The table below lists density, mean nearest-neighbour distance, minimum direct gap and formation energy for 13 crystals that contain titanium, calculated with r2SCAN+D3(BJ) in the unnamed plane-wave code.

```
crystal,structure,density (g/cm³),mean nearest-neighbour distance (Å),minimum direct gap (eV),formation energy (eV/atom)
TiSnSe2S2,P3m1,4.7,2.5422,0.497,-0.9474
TiSn2Se2S4,C2/m,4.6,2.5329,0.418,-0.7978
ZrHf2TiS8,P2/m,4.8,2.4988,0.848,-1.8011
HfTiSe6,Pm,6.4,2.4929,0.560,-1.0635
ZrTiP2Cl2,Pm,3.4,2.4787,1.805,-1.2571
BaTiS4,C2/c,3.2,2.3242,1.730,-1.6027
Zr2TiSnN4Cl4,Fmm2,4.0,2.1985,1.744,-1.5662
Zr3TiO8,Pm-3m,5.9,2.1422,2.064,-3.5442
NaLaTi2O6,P4/mmm,5.1,2.0760,2.636,-3.3687
Ba2TiSiO6,Fm-3m,6.4,2.0482,2.648,-3.1895
ZrHf2TiO8,C222,6.5,2.0037,3.444,-3.6356
CaTiO3,R3c,4.0,1.9693,3.269,-3.4882
TiWO5,I4mm,4.3,1.8396,1.094,-2.5393
```

- Crystals with a larger minimum direct gap tend to have a lower formation energy, though not in every case.
- ZrTiP2Cl2 and ZrHf2TiS8 go against this tendency. ZrTiP2Cl2 has the larger minimum direct gap (1.805 eV against 0.848 eV), yet its formation energy is higher (-1.2571 eV/atom against -1.8011 eV/atom).
- The highest formation energy in the table belongs to TiSn2Se2S4 (-0.7978 eV/atom), the lowest to ZrHf2TiO8 (-3.6356 eV/atom).